# Data set on antimony-doped crystals: maximum gap near the Fermi level and substitution energy

The table below lists the maximum gap near the Fermi level and substitution energy of 10 antimony-doped crystals, as calculated with PBE+D3(BJ) in VASP.

```
crystal         crystal structure                                                                 defect  max. gap near the Fermi level (eV)  substitution energy (eV)
PbI2                    CdI2 type  Sb-doped, −0.75% biaxial strain in the (0001) plane, cell of 27 atoms                                1.92                     2.289
Al2Cu2Bi2S3Cl8             P6_3/m                                             Sb-doped, cell of 34 atoms                                1.16                     0.389
W3MoSe4S4                      Cm                                             Sb-doped, cell of 24 atoms                                0.71                     2.108
GaIn3Se3S                    P3m1     Sb-doped, −3% biaxial strain in the (0001) plane, cell of 32 atoms                                0.71                     2.434
WMo2Se3S3                      Cm                                             Sb-doped, cell of 27 atoms                                0.59                     1.819
MoSeS                       P-3m1                                             Sb-doped, cell of 36 atoms                                0.32                     2.297
Ga3InSe2S2                   P3m1                                             Sb-doped, cell of 32 atoms                                0.30                     2.090
WMoS4                       P-3m1                                             Sb-doped, cell of 48 atoms                                0.29                     5.626
WMo3S8                      P-6m2                                             Sb-doped, cell of 48 atoms                                0.24                     5.702
Mo2TeSe3                     P3m1   Sb-doped, −1.5% biaxial strain in the (0001) plane, cell of 24 atoms                                0.22                     1.771
```

For the crystals listed here, the substitution energy and the maximum gap near the Fermi level appear to be unrelated. The mean maximum gap near the Fermi level is 0.39 eV among the 6 crystals that contain molybdenum and 1.02 eV among those that do not. Sb-doped PbI2 and Sb-doped MoSeS have nearly the same substitution energy (2.289 eV and 2.297 eV) but clearly different maximum gaps near the Fermi level (1.92 eV and 0.32 eV). The smallest maximum gap near the Fermi level was calculated for Sb-doped Mo2TeSe3, 0.22 eV, whereas Sb-doped PbI2 reaches the largest maximum gap near the Fermi level in the set, 1.92 eV. Neutral defects are considered, with energies referred to the pure elements as the source and sink of atoms.